# Crystals of space group P4mm and their calculated minimum optical phonon frequency, density and volume per atom

Calculations with MACE-MPA-0 in MACE yielded the minimum optical phonon frequency, density and volume per atom of 15 crystals of space group P4mm, which are listed below.

```
crystal      min. optical phonon at Γ (cm⁻¹)  density (g/cm³)  volume per atom (Å³)
MgTiO3                                114.03              3.0                 13.12
Ta3SbSe10                             -64.57              3.9                 44.23
Ta3NbSe10                             -62.49              4.2                 40.37
WSeO6                                -134.65              5.1                 14.66
KTaAl2O6                              -62.86              5.2                 11.89
BaTiO3                               -149.95              5.8                 13.44
Ti2HgN2                               -29.17              6.3                 17.14
SrTi2PbO6                             -78.42              6.3                 12.74
Zr2Ge2SeO                            -218.08              6.7                 17.35
ZrTiCu2                               -65.26              6.9                 16.09
TiCoCu2                               140.73              7.7                 12.68
ZrSiPb2O6                            -420.44              8.0                 13.01
VPtRu3Si5                             -25.52              8.9                 12.89
Ta4AsBr                                42.84             11.1                 22.01
Ti2Pt3Ir3B2                           -66.89             14.4                 14.71
```

A comparison of the volume per atom with the minimum optical phonon frequency reveals no clear trend for the crystals listed. Where a phonon frequency in the table is negative, it stands for an imaginary frequency. This implies that the structure is unstable in the form in which it was computed.